Calculated values of Debye temperature and volume per atom are given below for 11 crystals of three elements. All calculations were performed with PET-OMAD-S in UPET.

```
crystal,structure,elastic Debye temperature (K),volume per atom (Å³)
ZnSiN2,R-3m,736,8.51
ZrHf4C5,R-3m,523,12.34
Hf4TiN5,C2/m,519,11.01
NbCo2Rh,P4/mmm,516,12.51
Ge3Sn3N8,P-6,406,14.09
Ga5AsP4,Cm,381,20.59
TaNbMo2,P4/mmm,285,16.30
HgAl2Se4,spinel,265,22.74
ZnPt6Sn,Fm-3m,264,15.26
In2AsP,F-43m,259,26.78
In3SbAs2,Cm,214,30.31
```

In3SbAs2 shows the largest volume per atom of the table and ZnSiN2 the smallest. Where the volume per atom is larger, the Debye temperature is usually lower. An exception is seen for Ga5AsP4 and ZnPt6Sn: Ga5AsP4 has the larger volume per atom of the two (20.59 Å³ against 15.26 Å³), yet its Debye temperature is higher (381 K against 264 K).